### Point defects in crystals that contain titanium: calculated distance to the site's neighbours and density of states near the Fermi level

Here we look at 13 point defects in crystals that contain titanium. Their distance to the site's neighbours and density of states near the Fermi level, as listed below, are results of calculations with PBEsol, performed in VASP 6.6.1.

```json
[
  {"crystal": "Ba2TiRuO6", "crystal structure": "P4/mmm", "defect": "8.33% N", "mean distance to neighbours (Å)": 1.808, "DOS within 0.4 eV of the Fermi level (states/eV per atom)": 0.16},
  {"crystal": "Zr3Ti3C2N4", "crystal structure": "Pmm2", "defect": "16.7% Hf", "mean distance to neighbours (Å)": 2.197, "DOS within 0.4 eV of the Fermi level (states/eV per atom)": 0.33},
  {"crystal": "HfTiVN3", "crystal structure": "P-3m1", "defect": "16.7% Zr", "mean distance to neighbours (Å)": 2.202, "DOS within 0.4 eV of the Fermi level (states/eV per atom)": 0.51},
  {"crystal": "HfTi2CN2", "crystal structure": "P-3m1", "defect": "Zr-doped, cell of 24 atoms", "mean distance to neighbours (Å)": 2.218, "DOS within 0.4 eV of the Fermi level (states/eV per atom)": 0.33},
  {"crystal": "Hf2Ti3CN4", "crystal structure": "R-3m", "defect": "25% Zr", "mean distance to neighbours (Å)": 2.265, "DOS within 0.4 eV of the Fermi level (states/eV per atom)": 0.36},
  {"crystal": "Ti2C", "crystal structure": "Fd-3m", "defect": "25% S", "mean distance to neighbours (Å)": 2.287, "DOS within 0.4 eV of the Fermi level (states/eV per atom)": 0.82},
  {"crystal": "Ti2NbCN2", "crystal structure": "Immm", "defect": "25% P", "mean distance to neighbours (Å)": 2.385, "DOS within 0.4 eV of the Fermi level (states/eV per atom)": 0.33},
  {"crystal": "Ti3PtSi4", "crystal structure": "Pm", "defect": "Sc-doped, cell of 32 atoms", "mean distance to neighbours (Å)": 2.652, "DOS within 0.4 eV of the Fermi level (states/eV per atom)": 0.59},
  {"crystal": "Na2Ti2Sb2O", "crystal structure": "I4/mmm", "defect": "Li-doped, cell of 35 atoms", "mean distance to neighbours (Å)": 2.785, "DOS within 0.4 eV of the Fermi level (states/eV per atom)": 0.49},
  {"crystal": "Ti2TaSiC2", "crystal structure": "P3m1", "defect": "25% Ga", "mean distance to neighbours (Å)": 2.785, "DOS within 0.4 eV of the Fermi level (states/eV per atom)": 0.34},
  {"crystal": "Ti3Ir", "crystal structure": "Pm-3n", "defect": "8.33% Hf", "mean distance to neighbours (Å)": 2.922, "DOS within 0.4 eV of the Fermi level (states/eV per atom)": 1.26},
  {"crystal": "Ti2CuAu", "crystal structure": "P4mm", "defect": "12.5% Zr", "mean distance to neighbours (Å)": 2.937, "DOS within 0.4 eV of the Fermi level (states/eV per atom)": 0.59},
  {"crystal": "TiSe", "crystal structure": "Pnma", "defect": "25% Sn", "mean distance to neighbours (Å)": 2.976, "DOS within 0.4 eV of the Fermi level (states/eV per atom)": 0.68}
]
```

The density of states near the Fermi level ranges from 0.16 states/eV per atom for Ba2TiRuO6 with 8.33% N to 1.26 states/eV per atom for Ti3Ir with 8.33% Hf. The table suggests a connection between density of states near the Fermi level and distance to the site's neighbours. Crystals with a higher density of states near the Fermi level usually show a larger distance to the site's neighbours as well. The trend does not hold for HfTiVN3 with 16.7% Zr and Ti2NbCN2 with 25% P. Although the density of states near the Fermi level of HfTiVN3 with 16.7% Zr is higher (0.51 states/eV per atom compared with 0.33 states/eV per atom), its distance to the site's neighbours of 2.202 Å is smaller than the 2.385 Å of Ti2NbCN2 with 25% P.